This table contains the volume per atom and Debye temperature of 19 crystals of space group P-4m2. All values were obtained from calculations with r2SCAN in VASP 6.6.1.

| crystal | volume per atom (Å³) | elastic Debye temperature (K) |
|---|---|---|
| Si3C | 14.7 | 799 |
| B2SbAs | 15.9 | 567 |
| Nb2Co2SiGe | 14.9 | 524 |
| Ga2PN | 15.5 | 511 |
| AlBAs2 | 18.1 | 500 |
| Sc2AlInN4 | 13.7 | 488 |
| Ge3C | 17.0 | 470 |
| Si3Sn | 23.5 | 438 |
| Y2AlInN4 | 14.9 | 400 |
| Si2GeSn | 24.2 | 392 |
| SiGe2Sn | 24.8 | 350 |
| In2PN | 20.3 | 323 |
| AlInAs2 | 25.5 | 310 |
| CuInS2 | 21.2 | 291 |
| Al2GaInSb4 | 30.7 | 258 |
| Th2AsPTe2 | 27.1 | 234 |
| AlInBi2 | 35.2 | 175 |
| TlCuTe2 | 31.5 | 164 |
| GeSnPb2 | 35.2 | 160 |

As a general tendency, rather than a rule, the crystals with a larger volume per atom are those with a lower Debye temperature. The tendency does not hold for B2SbAs and Sc2AlInN4. The volume per atom is 15.9 Å³ for B2SbAs and 13.7 Å³ for Sc2AlInN4, but the Debye temperature of B2SbAs, 567 K, is higher than the 488 K of Sc2AlInN4. A mean Debye temperature of 501 K is found for the 5 crystals that contain silicon, compared with 346 K for the rest of the table. Calculations of this kind do not establish whether all of these crystals can be synthesised, and some of them exist only on paper.